# Debye temperature and minimum optical phonon frequency of crystals of the Cu3Au type that contain aluminium

Here are 8 crystals of the Cu3Au type that contain aluminium. The Debye temperature and minimum optical phonon frequency in each row come from PET-OMAD-S calculations run in UPET 0.3.1.

| crystal | elastic Debye temperature (K) | min. optical phonon at Γ (cm⁻¹) |
|---|---|---|
| LuAl3 | 379.65 | 151.9 |
| ZrAl3 | 477.25 | 205.1 |
| HfAl3 | 349.12 | 184.0 |
| LiAl3 | 559.96 | 216.7 |
| ScAl3 | 573.73 | 227.3 |
| Al3Cu | 391.78 | 100.6 |
| Al3Rh | 422.68 | 130.1 |
| Al3Ag | 346.24 | 114.0 |

The minimum optical phonon frequency ranges from 100.6 cm⁻¹ for Al3Cu up to 227.3 cm⁻¹ for ScAl3. Crystals with a higher minimum optical phonon frequency mostly have a higher Debye temperature too. Al3Cu and HfAl3 are one counterexample. The minimum optical phonon frequency of HfAl3 (184.0 cm⁻¹) is higher than that of Al3Cu (100.6 cm⁻¹), but the Debye temperature of HfAl3 (349.12 K) is lower than that of Al3Cu (391.78 K).